The table covers 9 crystals of space group Cmmm. Its columns give the lattice parameter b and lattice parameter a, as calculated with PBE+U in Quantum ESPRESSO 7.5.

| crystal | b (Å) | a (Å) |
|---|---|---|
| HfGeO4 | 6.71 | 6.57 |
| ZrSiO4 | 6.61 | 6.41 |
| TiGeO4 | 6.51 | 6.47 |
| HfTiO4 | 6.76 | 6.70 |
| SiGeO4 | 6.20 | 6.13 |
| SnSiO4 | 6.50 | 6.33 |
| ZrGeO4 | 6.75 | 6.60 |
| HfSiO4 | 6.58 | 6.38 |
| TiSiO4 | 6.36 | 6.27 |

HfTiO4 has the largest lattice parameter a in the table (6.70 Å). The smallest belongs to SiGeO4 (6.13 Å). The lattice parameter b and the lattice parameter a tend to rise together. A larger lattice parameter b usually goes with a larger lattice parameter a.

ZrSiO4 and TiGeO4 are an exception. ZrSiO4 has the larger lattice parameter b (6.61 Å against 6.51 Å). Yet its lattice parameter a is smaller, at 6.41 Å against 6.47 Å. Only one element changes in the series TiGeO4 6.47 Å, ZrGeO4 6.60 Å, HfGeO4 6.57 Å. The lattice parameter a shows no steady trend down the group.